Calculations with PBEsol, carried out in VASP, gave the mean nearest-neighbour distances of 9 crystals that contain indium shown in the table. The mean atomic mass in the table was obtained from the chemical formula and was not a result of the calculations.

```
crystal      structure  mean nearest-neighbour distance (Å)  mean atomic mass (u)
Ga4InBN6          P3m1                               1.8614                  40.7
GaInO2             R3m                               1.9686                  54.1
ScIn3O6            R32                               2.1043                  48.5
Sc4Al3InN8        P2/m                               2.1358                  30.5
Al3In2As3N2        R3m                               2.2426                  56.3
Ga3InSb2P2         R3m                               2.5001                  78.7
In4SbAs2P          I-4                               2.6194                  95.2
AlGa3In2Sb6       P31m                               2.6783                  99.7
InAuSn2          P-6m2                               2.8913                 137.3
```

- The mean nearest-neighbour distance ranged from 1.8614 Å for Ga4InBN6 to 2.8913 Å for InAuSn2.
- In most cases, a larger mean nearest-neighbour distance was accompanied by a higher mean atomic mass.
- Compared with GaInO2, Sc4Al3InN8 had a larger mean nearest-neighbour distance (2.1358 Å against 1.9686 Å) but a lower mean atomic mass (30.5 u against 54.1 u), contrary to the trend.